For 10 films with (100) faces that contain oxygen, the electron affinity, mean nearest-neighbour distance, surface energy and band gap given here were computed with PBE, using Quantum ESPRESSO.

\begin{tabular}{lrrrrrr}
\hline
crystal & crystal structure & film & electron affinity (eV) & mean nearest-neighbour distance (Å) & surface energy (J/m²) & band gap (eV) \\
\hline
SiO2(100) & C222\_1 & 4.4 Å & 2.884 & 1.64 & 0.5 & 5.44 \\
ZrTiO4(100) & Pmn2\_1 & 3.9 Å & 3.401 & 1.85 & 0.4 & 4.15 \\
NbAlO4(100) & C2/m & 5.8 Å & 3.891 & 1.86 & 0.5 & 3.59 \\
ZrHfO4(100) & P2\_1 & 15.3 Å & 3.722 & 2.06 & 1.5 & 3.51 \\
MgSiO3(100) & C2/m & 10.4 Å & 3.412 & 1.78 & 0.9 & 3.13 \\
YNbO4(100) & P2\_1 & 15.6 Å & 3.993 & 2.00 & 0.9 & 2.79 \\
SiGeN2O(100) & P2\_1 & 4.8 Å & 4.229 & 1.66 & 1.6 & 2.64 \\
SiGeO4(100) & Cmmm & 15.3 Å & 5.389 & 1.80 & 1.0 & 2.54 \\
AlInO3(100) & C2/m & 12.8 Å & 4.220 & 1.86 & 0.4 & 2.40 \\
TiSnO4(100) & Cmmm & 10.0 Å & 6.457 & 1.95 & 1.0 & 1.02 \\
\hline
\end{tabular}

Of the crystals in the table, TiSnO4(100) has the largest electron affinity, at 6.457 eV, and SiO2(100) has the smallest, at 2.884 eV. The electron affinity and the band gap largely move against each other, and a smaller band gap is found mostly among the crystals whose electron affinity is larger. Not every pair follows it, however. For NbAlO4(100) the electron affinity is 3.891 eV and for MgSiO3(100) it is 3.412 eV, so NbAlO4(100) has the larger electron affinity, but its band gap of 3.59 eV is larger than the 3.13 eV found for MgSiO3(100).